# Crystals of space group I-4m2 that contain silicon: longitudinal speed of sound, mean nearest-neighbour distance and maximum zone-centre phonon frequency without LO shift

This table collects longitudinal speed of sound, mean nearest-neighbour distance and maximum zone-centre phonon frequency without LO shift for 9 crystals of space group I-4m2 that contain silicon, each calculated with LDA in the unnamed code.

```
crystal     longitudinal speed of sound (km/s)  mean nearest-neighbour distance (Å)  max. phonon at Γ, no LO shift (cm⁻¹)
ScNbSiGeO8                               8.657                                1.736                                1022.4
Si2Pb3C                                  3.550                                2.495                                 426.7
NbAlSiGeO8                               8.306                                1.721                                1020.3
YNbSiGeO8                                8.182                                1.752                                1045.2
CaCoNiSi2                                6.554                                2.393                                 387.8
YNbSiGeS8                                6.189                                2.239                                 599.5
LuNbSiGeO8                               7.495                                1.747                                1045.5
Si2Sn3C                                  5.080                                2.407                                 470.0
Si2Ge3C                                  6.523                                2.215                                 547.8
```

As a rule, the entries with a larger mean nearest-neighbour distance are those with a lower longitudinal speed of sound. Compare ScNbSiGeO8 with NbAlSiGeO8. ScNbSiGeO8 has the larger mean nearest-neighbour distance, 1.736 Å against 1.721 Å, and still its longitudinal speed of sound of 8.657 km/s is higher than the 8.306 km/s of NbAlSiGeO8. For the 4 entries that contain oxygen, the mean longitudinal speed of sound comes to 8.160 km/s, while the rest come to 5.579 km/s.